### Results for crystals of two elements: bulk modulus and density

Below are the bulk modulus and density of 13 crystals of two elements. They were calculated, not measured. The method was PBEsol, and the program was the unnamed code. The mean atomic mass depends only on the formula. It is not an output of the calculations.

```
crystal,structure,mean atomic mass (u),bulk modulus (GPa),density (g/cm³)
CuPt8,I4/mmm,180.47,276.24,20.4
Ta7In,Im-3m,172.68,197.23,16.0
Ti4W5,P-3m1,123.41,204.81,13.1
Pd3Mo,I4/mmm,103.80,243.92,11.9
PdGe,Pnma,89.53,145.25,9.4
CaLa,CsCl type,89.49,25.15,4.0
SbAs3,Pm,86.63,51.50,6.2
TaCo5,C2/m,79.27,240.49,11.6
NbNi3,P6_3/mmc,67.25,235.34,9.4
Fe3Ni,Cu3Au type,56.56,178.54,8.9
In2O3,Pbcn,55.53,173.66,7.5
Al2Ru,Cmcm,51.68,175.22,6.3
Al5Ag,C2/m,40.46,89.65,4.1
```

The highest bulk modulus in the table belongs to CuPt8, with 276.24 GPa. The lowest belongs to CaLa, with 25.15 GPa. Where the density is higher, the bulk modulus is mostly higher too.

Compare Ta7In with TaCo5. Ta7In has the higher density of the two, 16.0 g/cm³ against 11.6 g/cm³. Its bulk modulus is still lower, 197.23 GPa against 240.49 GPa. This pair is an exception. A further counterexample is PdGe compared with Al2Ru. The density of PdGe is 9.4 g/cm³. The density of Al2Ru is 6.3 g/cm³. Even so, the bulk modulus of PdGe is lower: 145.25 GPa for PdGe against 175.22 GPa for Al2Ru. A similar density does not imply a similar bulk modulus. SbAs3 has 6.2 g/cm³ and Al2Ru has 6.3 g/cm³. The bulk moduli are 51.50 GPa and 175.22 GPa.